### Crystals that contain lead: maximum zone-centre phonon frequency without LO shift and band gap

We consider 8 crystals that contain lead. Their maximum zone-centre phonon frequency without LO shift and band gap were calculated with VASP 6.6.1 at the SCAN level and are listed below. The column with the mean atomic mass requires no calculation, since it is determined by the formula alone.

| crystal | structure | mean atomic mass (u) | max. phonon at Γ, no LO shift (cm⁻¹) | band gap (eV) |
|---|---|---|---|---|
| SnPb3Te3Se | P4/mmm | 150 | 130.41 | 0.0 |
| TaPbO3 | cubic perovskite | 87 | 550.73 | 0.0 |
| Mg2Pb | antifluorite | 85 | 207.57 | 0.0 |
| Pb2TeS | P4/mmm | 144 | 89.50 | 0.2 |
| Al2PbTe4 | I422 | 110 | 348.25 | 1.1 |
| ZrAl2PbO6 | P4/mmm | 45 | 825.92 | 2.2 |
| HfTiPb2O6 | Fm-3m | 74 | 858.06 | 2.8 |
| Sr2ZrPbO6 | Fm-3m | 57 | 822.81 | 2.9 |

In general, a higher mean atomic mass goes together with a lower maximum zone-centre phonon frequency without LO shift. Compare SnPb3Te3Se with Pb2TeS. The mean atomic mass is higher for SnPb3Te3Se (150 u, against 144 u), while the maximum zone-centre phonon frequency without LO shift of SnPb3Te3Se is higher (130.41 cm⁻¹, against 89.50 cm⁻¹). The maximum zone-centre phonon frequency without LO shift ranges from 89.50 cm⁻¹ for Pb2TeS to 858.06 cm⁻¹ for HfTiPb2O6. The 4 crystals that contain oxygen have a mean maximum zone-centre phonon frequency without LO shift of 764.38 cm⁻¹, while the others have one of 193.93 cm⁻¹.